### Crystals that contain beryllium compared by minimum direct gaps

The minimum direct gaps of 16 crystals that contain beryllium were calculated with r2SCAN in GPAW and are gathered in the table that follows. The geometries are taken from an earlier relaxation carried out with PBEsol. The column of mean atomic masses is derived from the formulas and is independent of the calculations.

```
crystal            minimum direct gap (eV)  mean atomic mass (u)
BeTe3 (P-42_1m)                       0.75                    98
BeCd2Te2Se (P3m1)                     1.03                    95
BeCd3Se2S2 (P3m1)                     1.42                    71
BeCd3SeS3 (P3m1)                      1.49                    65
CaBe2As2 (P-3m1)                      1.75                    42
BeCdSeS (Pmm2)                        2.12                    58
Be4TeO7 (F-43m)                       2.16                    23
Zn3BeTe4 (P3m1)                       2.17                    89
Zn3BeSe4 (P3m1)                       2.39                    65
BePbSeS (R3m)                         2.53                    82
Zn3BeSeS3 (P3m1)                      3.08                    48
Zn3BeS4 (P3m1)                        3.29                    42
ZnBeS2 (P-4m2)                        3.61                    35
BeS (zinc blende)                     6.21                    21
RbBe2BO3F2 (R32)                      6.76                    22
BeO (wurtzite)                        8.50                    13
```

The largest minimum direct gap in the set belongs to BeO (8.50 eV), and the smallest belongs to BeTe3 (0.75 eV). The mean atomic mass and the minimum direct gap largely move against each other, and a smaller minimum direct gap is found mostly among the crystals whose mean atomic mass is higher.

Among the crystals that break the pattern are BePbSeS and CaBe2As2, where a higher mean atomic mass for BePbSeS (82 u against 42 u) goes with a larger minimum direct gap (2.53 eV against 1.75 eV). Going down the group, the minimum direct gap falls without interruption, as the series Zn3BeS4 3.29 eV, Zn3BeSe4 2.39 eV, Zn3BeTe4 2.17 eV shows. The 3 crystals that contain oxygen have a mean minimum direct gap of 5.81 eV, while the remaining ones average 2.45 eV.